# Crystals that contain palladium: elastic constant C44, maximum zone-centre phonon frequency without LO shift, elastic constant C11 and shear modulus

The table below holds 10 crystals that contain palladium. Its columns give the elastic constant C44, maximum zone-centre phonon frequency without LO shift, elastic constant C11 and shear modulus. The values come from calculations with EAM in LAMMPS 22 Jul 2025.

```json
[
  {"crystal": "Cu7Pd (Fm-3m)", "C44 (GPa)": 61.22, "max. phonon at Γ, no LO shift (cm⁻¹)": 271, "C11 (GPa)": 145.82, "shear modulus (GPa)": 35.2},
  {"crystal": "Pd4W (I4/m)", "C44 (GPa)": 58.90, "max. phonon at Γ, no LO shift (cm⁻¹)": 178, "C11 (GPa)": 196.80, "shear modulus (GPa)": 35.3},
  {"crystal": "Pd5Mo (P-62m)", "C44 (GPa)": 27.60, "max. phonon at Γ, no LO shift (cm⁻¹)": 198, "C11 (GPa)": 218.64, "shear modulus (GPa)": 37.8},
  {"crystal": "Fe5Co2Pd3 (P4/mmm)", "C44 (GPa)": 94.73, "max. phonon at Γ, no LO shift (cm⁻¹)": 284, "C11 (GPa)": 233.46, "shear modulus (GPa)": 47.8},
  {"crystal": "Co3Ni2Pd5 (P3m1)", "C44 (GPa)": 44.40, "max. phonon at Γ, no LO shift (cm⁻¹)": 281, "C11 (GPa)": 258.69, "shear modulus (GPa)": 53.5},
  {"crystal": "Ni3Pd (P-3m1)", "C44 (GPa)": 42.45, "max. phonon at Γ, no LO shift (cm⁻¹)": 302, "C11 (GPa)": 242.29, "shear modulus (GPa)": 55.3},
  {"crystal": "Co5Pd (R32)", "C44 (GPa)": 56.55, "max. phonon at Γ, no LO shift (cm⁻¹)": 298, "C11 (GPa)": 253.51, "shear modulus (GPa)": 56.8},
  {"crystal": "CoNi2Pd (I4/mmm)", "C44 (GPa)": 86.53, "max. phonon at Γ, no LO shift (cm⁻¹)": 279, "C11 (GPa)": 201.58, "shear modulus (GPa)": 57.1},
  {"crystal": "Ni5Pd (P-6m2)", "C44 (GPa)": 46.39, "max. phonon at Γ, no LO shift (cm⁻¹)": 297, "C11 (GPa)": 267.23, "shear modulus (GPa)": 61.2},
  {"crystal": "Fe3Co2Pd (P-3m1)", "C44 (GPa)": 54.13, "max. phonon at Γ, no LO shift (cm⁻¹)": 287, "C11 (GPa)": 305.05, "shear modulus (GPa)": 62.4}
]
```

The maximum zone-centre phonon frequency without LO shift is highest for Ni3Pd (302 cm⁻¹). It is lowest for Pd4W (178 cm⁻¹). Crystals with a higher maximum zone-centre phonon frequency without LO shift mostly have a higher elastic constant C11 as well. This is a tendency, not a strict rule. An exception appears with Ni3Pd and Fe3Co2Pd. Of the two, Ni3Pd has the higher maximum zone-centre phonon frequency without LO shift: 302 cm⁻¹ versus 287 cm⁻¹. Its elastic constant C11, however, is lower: 242.29 GPa versus 305.05 GPa. Fe5Co2Pd3 and Fe3Co2Pd have nearly the same maximum zone-centre phonon frequency without LO shift: 284 cm⁻¹ and 287 cm⁻¹. Their elastic constant C11 differs clearly: 233.46 GPa against 305.05 GPa.